For 9 crystals of space group C2/m, the band gaps are given in the following table. The values were obtained from calculations with HSE06 in the unnamed code. For the relaxation of the crystal structures, which was done before these calculations, r2SCAN had been used. The mean atomic mass is not calculated in the same way as the other columns. It is obtained from the formula alone.

\begin{tabular}{lrr}
\hline
crystal & band gap (eV) & mean atomic mass (u) \\
\hline
SiGePb & 0.00 & 102.64 \\
VP2 & 0.00 & 37.63 \\
V2GeC & 0.00 & 46.63 \\
Sc6As2S & 0.00 & 50.18 \\
Y3Sc4N7 & 1.00 & 38.90 \\
Sc3AlN4 & 1.36 & 27.23 \\
Sc3GaN4 & 1.59 & 32.58 \\
Sc3InN4 & 1.80 & 38.21 \\
ZnCd2C3N6 & 3.53 & 34.19 \\
\hline
\end{tabular}

The series Sc3AlN4 1.36 eV, Sc3GaN4 1.59 eV, Sc3InN4 1.80 eV shows what happens when one element is moved down its group of the periodic table: the band gap increases at every step. As a rule, crystals with a larger band gap are seen to have a lower mean atomic mass, although there are exceptions. Not all crystals follow the trend, as Y3Sc4N7 and VP2 show. The band gap is larger for Y3Sc4N7 (1.00 eV versus 0.00 eV), but the mean atomic mass of Y3Sc4N7, 38.90 u, is higher than that of VP2, 37.63 u. A second case of this kind is given by Sc3InN4 and Sc3AlN4. The band gap is 1.80 eV for Sc3InN4 and 1.36 eV for Sc3AlN4, so it is larger for Sc3InN4. The mean atomic mass, however, is 38.21 u for Sc3InN4 and 27.23 u for Sc3AlN4, which means that it is higher for Sc3InN4. The 5 crystals that contain nitrogen have a mean band gap of 1.86 eV. For the others, a mean of 0.00 eV is found.